Computed values for crystals of the CdI2 type: lattice parameter c, density and minimum direct gap

The table below lists the lattice parameter c, density and minimum direct gap of 6 crystals of the CdI2 type, all calculated with PBE+rVV10L in VASP 6.6.1.

| crystal | c (Å) | density (g/cm³) | minimum direct gap (eV) |
|---|---|---|---|
| MgCl2 | 6.01 | 2.289 | 5.442 |
| MgBr2 | 6.42 | 3.713 | 4.264 |
| SnS2 | 6.03 | 4.281 | 1.818 |
| MgI2 | 6.99 | 4.399 | 3.630 |
| ZrSe2 | 6.23 | 5.389 | 1.064 |
| HfSe2 | 6.28 | 7.333 | 1.431 |

On the whole, the minimum direct gap is smaller where the density is higher. This is a tendency, not a strict law. One departure from the rule is found in MgI2, whose density of 4.399 g/cm³ is higher than the 4.281 g/cm³ of SnS2, while its minimum direct gap of 3.630 eV is larger than the 1.818 eV of SnS2. Consider the series MgCl2 5.442 eV, MgBr2 4.264 eV, MgI2 3.630 eV. One element is replaced by the next one down its group, and each time the minimum direct gap decreases.